Fermi velocity, Poisson's ratio and elastic constant C12 of crystals of space group I4/mmm

The table lists the Fermi velocity, Poisson's ratio and elastic constant C12 of 8 crystals of space group I4/mmm, calculated with PBEsol in VASP 6.6.1.

```
crystal  mean Fermi velocity (×10⁵ m/s)  Poisson's ratio  C12 (GPa)
VSi2                              5.036            0.204        176
NbP2                              8.360            0.232        103
Al2Co                             3.341            0.296        156
Hf2Hg                             3.675            0.326         73
TaNi2                             4.173            0.345        244
Pt2Si                            10.550            0.365        218
Nb2Ru                             4.103            0.379        246
HfPt2                             4.094            0.396        233
```

Elastic constant C12 and Poisson's ratio are positively correlated in this set: crystals whose elastic constant C12 is higher mostly have a higher Poisson's ratio. This does not apply to every pair. VSi2 has a higher elastic constant C12 than Hf2Hg (176 GPa and 73 GPa) and nevertheless a lower Poisson's ratio (0.204 and 0.326). The highest elastic constant C12 in the table belongs to Nb2Ru (246 GPa), the lowest elastic constant C12 to Hf2Hg (73 GPa).